The table lists ionisation energy, minimum direct gap and electron affinity for 11 films that contain carbon. All values were calculated with LAK in VASP 6.6.1. The crystal structures were relaxed beforehand with PBEsol.

| crystal | crystal structure | film | ionisation energy (eV) | minimum direct gap (eV) | electron affinity (eV) |
|---|---|---|---|---|---|
| Si5Ge2C3(100) | C2 | 15.3 Å | 4.833 | 0.696 | 4.22 |
| Al4C3(11-20) | R-3m | 8.3 Å | 4.888 | 1.499 | 3.62 |
| BaP2C(10-10) | R-3m | 9.0 Å | 4.670 | 1.220 | 3.61 |
| TiC(110) | zinc blende | 14.9 Å | 3.762 | 0.611 | 3.29 |
| SiC(110) | zinc blende | 20.0 Å, H-capped | 5.363 | 2.410 | 3.00 |
| ZrSiC2(11-20) | R3m | 9.9 Å | 3.771 | 1.157 | 2.75 |
| Rb3Sr3Se2C3O7F3(11-20) | – | 8 Å, Se at the surface | 5.268 | 3.049 | 2.22 |
| Rb3Sr3C3S2O7F3(11-20) | – | 8 Å, S at the surface | 5.568 | 3.545 | 2.08 |
| RbSrCO3F(11-20) | – | 8 Å, O at the surface | 5.653 | 4.049 | 1.60 |
| SrCO3(001) | Pnma | 4.2 Å | 5.314 | 4.383 | 0.93 |
| NaC(110) | I4_1/acd | 4.8 Å | 4.931 | 4.149 | 0.80 |

Sorting by electron affinity gives a rough picture of the minimum direct gap. Crystals with a larger electron affinity mostly have a smaller minimum direct gap. Al4C3(11-20) and TiC(110) are an example of an exception. Although the electron affinity of Al4C3(11-20) is larger, at 3.62 eV against 3.29 eV, its minimum direct gap is larger, at 1.499 eV against 0.611 eV.